Calculations with r2SCAN+D4 in VASP 6.6.1 were carried out for 15 crystals that contain antimony. The resulting minimum direct gap and effective electron mass are summarized in the table.

```
crystal             minimum direct gap (eV)  electron mass (mₑ)
Sb2TeSeS (R3m)                          0.9                0.60
Sb2O3 (Fd-3m)                           3.7                0.57
MgSiSb2 (Pna2_1)                        1.3                0.37
AlSb (zinc blende)                      2.1                0.31
InSb2BrO4 (P4/mmm)                      2.0                0.26
Sb2S3 (R-3m)                            0.6                0.22
InSbSe3 (R3m)                           0.8                0.20
BiSbTe2S (R3m)                          1.1                0.19
Al2SbP (P3m1)                           0.7                0.18
Al2SbAs (P3m1)                          0.8                0.14
BiSbTe3 (P2/m)                          0.5                0.12
Sb2Te2Se (R3m)                          0.5                0.12
Sb2TeSe2 (R-3m)                         0.6                0.11
AlGa3SbAs3 (Amm2)                       0.7                0.11
GaSb (zinc blende)                      0.5                0.03
```

Crystals with a larger effective electron mass tend to have a larger minimum direct gap as well. One deviation is seen for Sb2S3 compared with Al2SbAs: the effective electron mass is larger for Sb2S3 (0.22 mₑ) than for Al2SbAs (0.14 mₑ), whereas the minimum direct gap of Sb2S3 (0.6 eV) is smaller than that of Al2SbAs (0.8 eV). The tendency is also broken by Sb2TeSeS and AlSb. The effective electron mass of Sb2TeSeS (0.60 mₑ) is larger than that of AlSb (0.31 mₑ), but the minimum direct gap of Sb2TeSeS (0.9 eV) is smaller than the 2.1 eV reported for AlSb. The effective electron mass is largest for Sb2TeSeS (0.60 mₑ) and smallest for GaSb (0.03 mₑ).